Results for films with (11-20) faces: surface energy, electron affinity, band gap and ionisation energy

Below are surface energy, electron affinity, band gap and ionisation energy for 14 films with (11-20) faces. These are calculated values, obtained with r2SCAN in VASP 6.6.1.

| crystal | crystal structure | film | surface energy (J/m²) | electron affinity (eV) | band gap (eV) | ionisation energy (eV) |
|---|---|---|---|---|---|---|
| CsCd4As3(11-20) | R-3m | 9.0 Å | 0.377 | 3.5 | 0.6 | 4.080 |
| BaMgC2O6(11-20) | R-3m | 5.0 Å | 0.879 | 2.1 | 4.7 | 6.804 |
| Li5NCl2(11-20) | R-3m | 7.2 Å | 0.525 | 1.5 | 2.1 | 3.587 |
| MgCdSeS(11-20) | P3m1 | 4.2 Å | 0.413 | 3.4 | 3.2 | 6.614 |
| MgSiO3(11-20) | R3c | 7.3 Å | 1.258 | 2.6 | 4.3 | 6.921 |
| MgGeN2(11-20) | R3m | 4.8 Å | 1.502 | 4.3 | 1.0 | 5.311 |
| La2ZnNiO6(11-20) | R-3 | 11.0 Å | 1.279 | 5.5 | 0.9 | 6.379 |
| NaBiS2(11-20) | R-3m | 8.1 Å | 0.417 | 2.8 | 2.2 | 4.936 |
| GaHgSbTe(11-20) | R3m | 11.1 Å | 0.301 | 4.1 | 0.9 | 4.966 |
| LuGaO3(11-20) | R3c | 5.4 Å | 1.294 | 3.4 | 3.2 | 6.593 |
| AlBPN(11-20) | P3m1 | 7.9 Å | 1.410 | 3.2 | 2.1 | 5.338 |
| CdZnS2(11-20) | P3m1 | 3.9 Å | 0.350 | 3.4 | 3.1 | 6.505 |
| Zn2SeS(11-20) | P3m1 | 5.8 Å | 0.444 | 3.3 | 3.0 | 6.294 |
| Al2GaAs3(11-20) | P3m1 | 8.0 Å | 0.804 | 4.1 | 1.4 | 5.515 |

In most cases, the crystal with the larger band gap has the smaller electron affinity. The tendency does not hold for MgCdSeS(11-20) and Li5NCl2(11-20). Here MgCdSeS(11-20) has the larger band gap, 3.2 eV against 2.1 eV, but a larger electron affinity, 3.4 eV against 1.5 eV. Another case is LuGaO3(11-20) compared with NaBiS2(11-20). LuGaO3(11-20) has the larger band gap of the two, 3.2 eV, while NaBiS2(11-20) has 2.2 eV. However, the electron affinity of LuGaO3(11-20) is 3.4 eV, which is larger than the value for NaBiS2(11-20), 2.8 eV. The 3 crystals that contain zinc have a mean electron affinity of 4.1 eV. The others have a mean of 3.2 eV.